Calculated mean nearest-neighbour distance, Fermi velocity and density of states near the Fermi level for crystals of space group P-4m2

For 6 crystals of space group P-4m2, the mean nearest-neighbour distance, Fermi velocity and density of states near the Fermi level were calculated with LDA using GPAW 26.7.0, and the results are collected in the table below. Of the quantities tabulated, only the mean atomic mass is obtained from the formula rather than calculated.

```
crystal  mean nearest-neighbour distance (Å)  mean Fermi velocity (×10⁵ m/s)  mean atomic mass (u)  DOS within 0.2 eV of the Fermi level (states/eV per atom)
HfSiGe2                               2.4474                           3.111                 87.96                                                        0.6
WSiGe2                                2.4034                           3.168                 89.30                                                        1.0
TaSiGe2                               2.4252                           3.468                 88.57                                                        0.7
Si3C                                  2.0406                           4.162                 24.07                                                        0.1
SiPb3                                 2.7505                           6.619                162.42                                                        0.2
BSbP2                                 2.1727                           7.851                 48.63                                                        0.3
```

As a rule, though not without exceptions, the crystals with a larger mean nearest-neighbour distance are also those with a higher mean atomic mass. An exception is HfSiGe2 compared with WSiGe2: although the mean nearest-neighbour distance of HfSiGe2 is larger (2.4474 Å against 2.4034 Å), its mean atomic mass is lower (87.96 u against 89.30 u). At 2.7505 Å, the mean nearest-neighbour distance of SiPb3 exceeds that of every other entry, and at 2.0406 Å, the mean nearest-neighbour distance of Si3C is below all the rest.